**Table of band gap and lattice parameter a for crystals of space group I-42d**

Here are band gap and lattice parameter a for 13 crystals of space group I-42d. The calculations used optB88-vdW and were carried out in CP2K 2026.2.

```
crystal  band gap (eV)  a (Å)
LiAlO2             5.2  4.422
AgPN2              1.9  4.911
SiS2               3.1  5.435
LiAlS2             3.6  5.558
GeSnN2             0.2  5.642
GaAlAs2            0.9  5.753
MgCdS2             1.9  5.822
LiAlSe2            3.0  5.866
CdGeAs2            0.0  6.091
GaCuTe2            0.0  6.142
InCuTe2            0.0  6.341
LiAlTe2            2.5  6.373
InAuTe2            0.0  6.545
```

The band gaps mostly run against the lattice parameters a. A crystal with a larger lattice parameter a usually has a smaller band gap. Compare LiAlTe2 with GeSnN2. The lattice parameter a of LiAlTe2, 6.373 Å, is larger than the 5.642 Å of GeSnN2. The band gap of LiAlTe2, 2.5 eV, is larger than the 0.2 eV of GeSnN2. This goes against the tendency.